## Calculated elastic constant C11 and longitudinal speed of sound of crystals of three elements

This table contains elastic constant C11 and longitudinal speed of sound of 13 crystals of three elements. The values come from SevenNet-0 calculations run in SevenNet. The mean atomic mass follows directly from the composition and is not a calculation result.

\begin{tabular}{lrrrr}
\hline
crystal & structure & C11 (GPa) & mean atomic mass (u) & longitudinal speed of sound (km/s) \\
\hline
LiBiTe2 & R-3m & 55.0 & 117.78 & 2.863 \\
MnNiAs & half-Heusler & 119.7 & 62.85 & 4.177 \\
NiAgRu2 & P4mm & 259.0 & 92.18 & 4.748 \\
NiRuSi4 & R-3m & 140.9 & 45.35 & 5.245 \\
Mg2SeS & P-4m2 & 79.4 & 39.91 & 5.289 \\
ZrSeO & P4/nmm & 240.3 & 62.06 & 5.673 \\
ErVC2 & R-3m & 293.5 & 60.56 & 5.993 \\
HfWN2 & P-3m1 & 553.5 & 97.59 & 6.049 \\
ZrTaC2 & P4/mmm & 477.7 & 74.05 & 6.984 \\
MoTeO6 & P4mm & 294.0 & 39.94 & 7.546 \\
SnSiO4 & I4\_1/amd & 337.0 & 35.13 & 7.702 \\
Mg4ZnO5 & R-3m & 264.1 & 24.26 & 7.773 \\
Nb3Al3C5 & P6\_3/mmc & 366.0 & 38.16 & 7.848 \\
\hline
\end{tabular}

Crystals with a higher longitudinal speed of sound tend to have a higher elastic constant C11 as well. The tendency does not hold for Mg4ZnO5 compared with HfWN2. With longitudinal speed of sound values of 7.773 km/s and 6.049 km/s, their elastic constants C11 are 264.1 GPa and 553.5 GPa, so the elastic constant C11 of Mg4ZnO5 is lower.